For 10 crystals that contain selenium, we calculate the effective hole mass and minimum direct gap with PBE, running the calculations in ABINIT, and collect the results in the table below.

```
crystal        structure  hole mass (mₑ)  minimum direct gap (eV)
MgPbSeS              R3m           0.298                    1.152
Zn6Se5S             P3m1           0.286                    1.231
Mg3Se2S             P3m1           0.591                    2.581
ZnSe         zinc blende           0.219                    1.154
MgZnSe2             P3m1           0.361                    1.574
KInSe2             I-42d           0.648                    1.397
MgCd7Te5Se3           Cm           0.195                    0.596
Li3PSe2S2           Fmm2           1.471                    1.789
BeSe            wurtzite           0.447                    3.961
Li4SeS              R-3m           0.646                    3.556
```

No crystal here has a minimum direct gap above that of BeSe, 3.961 eV, and none falls below that of MgCd7Te5Se3, 0.596 eV. Where the effective hole mass is larger, the minimum direct gap tends to be larger too.

With an effective hole mass of 0.648 mₑ, KInSe2 outranks BeSe at 0.447 mₑ. Its minimum direct gap, however, comes out smaller: 1.397 eV for KInSe2 against 3.961 eV for BeSe. Similar effective hole masses do not guarantee similar minimum direct gaps. KInSe2 has 0.648 mₑ and 1.397 eV, while Li4SeS has 0.646 mₑ and 3.556 eV.